This table gives Fermi velocity and density of states near the Fermi level for 7 crystals that contain tantalum. None of these values are measured. They come from AM05 calculations carried out in Quantum ESPRESSO 7.5. Structural relaxation was done beforehand with PBE. The mean atomic mass is included for reference. It is fixed by the formula, not computed.

\begin{tabular}{lrrrr}
\hline
crystal & structure & mean Fermi velocity (×10⁵ m/s) & mean atomic mass (u) & DOS within 0.2 eV of the Fermi level (states/eV per atom) \\
\hline
TiTaCo & P3m1 & 1.905 & 95.9 & 1.5 \\
TaCrCo & P3m1 & 2.535 & 97.3 & 1.0 \\
YHf2Ta & Pmm2 & 2.641 & 156.7 & 1.0 \\
TaCoMo & P3m1 & 2.938 & 111.9 & 1.2 \\
TaCoRe & P3m1 & 2.962 & 142.0 & 1.1 \\
ZrTaSiC & R3m & 4.087 & 78.1 & 0.6 \\
TaW & Cmmm & 6.280 & 182.4 & 0.8 \\
\hline
\end{tabular}

Of all the crystals listed, TaW has the highest Fermi velocity, at 6.280 ×10⁵ m/s. The lowest value belongs to TiTaCo, at 1.905 ×10⁵ m/s. The Fermi velocity and the density of states near the Fermi level tend to move in opposite directions here: a higher Fermi velocity usually comes with a lower density of states near the Fermi level.

Compare TaCoMo with TaCrCo. Although TaCoMo has the higher Fermi velocity (2.938 ×10⁵ m/s versus 2.535 ×10⁵ m/s), its density of states near the Fermi level of 1.2 states/eV per atom is higher than the 1.0 states/eV per atom of TaCrCo. The mean Fermi velocity is 2.585 ×10⁵ m/s for the 4 crystals that contain cobalt and 4.336 ×10⁵ m/s for all others.